Table of crystals of the CsCl type with elastic constant C44, elastic constant C11, lattice parameter a and elastic constant C12

We calculate elastic constant C44, elastic constant C11, lattice parameter a and elastic constant C12 for 13 crystals of the CsCl type with PET-OMAD-S, running UPET 0.3.1, and list the results below.

```json
[
  {"crystal": "ScAl", "C44 (GPa)": 90, "C11 (GPa)": 92.8, "a (Å)": 3.34, "C12 (GPa)": 65.1},
  {"crystal": "TiRu", "C44 (GPa)": 83, "C11 (GPa)": 396.4, "a (Å)": 3.04, "C12 (GPa)": 110.9},
  {"crystal": "HfRu", "C44 (GPa)": 80, "C11 (GPa)": 373.6, "a (Å)": 3.21, "C12 (GPa)": 107.9},
  {"crystal": "CdPd", "C44 (GPa)": 78, "C11 (GPa)": 112.1, "a (Å)": 3.21, "C12 (GPa)": 137.8},
  {"crystal": "RuGe", "C44 (GPa)": 67, "C11 (GPa)": 378.2, "a (Å)": 3.00, "C12 (GPa)": 136.8},
  {"crystal": "TaCu", "C44 (GPa)": 62, "C11 (GPa)": 154.1, "a (Å)": 3.08, "C12 (GPa)": 205.9},
  {"crystal": "AlCu", "C44 (GPa)": 62, "C11 (GPa)": 112.1, "a (Å)": 2.96, "C12 (GPa)": 123.4},
  {"crystal": "ZrRu", "C44 (GPa)": 60, "C11 (GPa)": 331.9, "a (Å)": 3.23, "C12 (GPa)": 109.8},
  {"crystal": "TiNi", "C44 (GPa)": 53, "C11 (GPa)": 178.1, "a (Å)": 2.97, "C12 (GPa)": 152.7},
  {"crystal": "ScRu", "C44 (GPa)": 40, "C11 (GPa)": 227.2, "a (Å)": 3.16, "C12 (GPa)": 98.1},
  {"crystal": "LiPb", "C44 (GPa)": 13, "C11 (GPa)": 50.5, "a (Å)": 3.51, "C12 (GPa)": 25.4},
  {"crystal": "GaAg", "C44 (GPa)": 4, "C11 (GPa)": 63.2, "a (Å)": 3.23, "C12 (GPa)": 87.4},
  {"crystal": "NiGe", "C44 (GPa)": 1, "C11 (GPa)": 144.5, "a (Å)": 2.94, "C12 (GPa)": 138.1}
]
```

The lattice parameter a spans from 2.94 Å for NiGe to 3.51 Å for LiPb. We see a general tendency for a larger lattice parameter a to go with a lower elastic constant C12. Compare TaCu with AlCu: the lattice parameter a of TaCu is larger (3.08 Å against 2.96 Å), and still its elastic constant C12 is higher, at 205.9 GPa against 123.4 GPa. We follow one element down its group while the rest stays fixed: TiRu 3.04 Å, ZrRu 3.23 Å, HfRu 3.21 Å. The lattice parameter a shows no steady trend.